The following table summarises calculated elastic constant C11 and volume per atom for 10 crystals of space group P3m1 that contain nitrogen, obtained with MACE-MPA-0 in MACE.

| crystal | C11 (GPa) | volume per atom (Å³) |
|---|---|---|
| Al2In2Sb2PN | 86.16 | 25.444 |
| HgSiPN | 133.20 | 17.824 |
| Hf3Al2MoN2 | 245.40 | 14.969 |
| HfWN | 329.60 | 13.551 |
| AlGaInN3 | 292.00 | 12.577 |
| Zr5NbC3N3 | 473.31 | 12.362 |
| ScAlInN3 | 376.09 | 10.987 |
| Nb6WC2N5 | 507.35 | 10.976 |
| HfTa2NbN4 | 614.34 | 10.947 |
| CrWMo2N4 | 621.07 | 9.677 |

Sorting the crystals by elastic constant C11 reveals a general tendency for the volume per atom to be smaller where the elastic constant C11 is higher. Comparing HfWN with AlGaInN3 shows a departure from the tendency: HfWN has the higher elastic constant C11 (329.60 GPa versus 292.00 GPa) but the larger volume per atom (13.551 Å³ versus 12.577 Å³). The volume per atom ranges from 9.677 Å³ for CrWMo2N4 to 25.444 Å³ for Al2In2Sb2PN.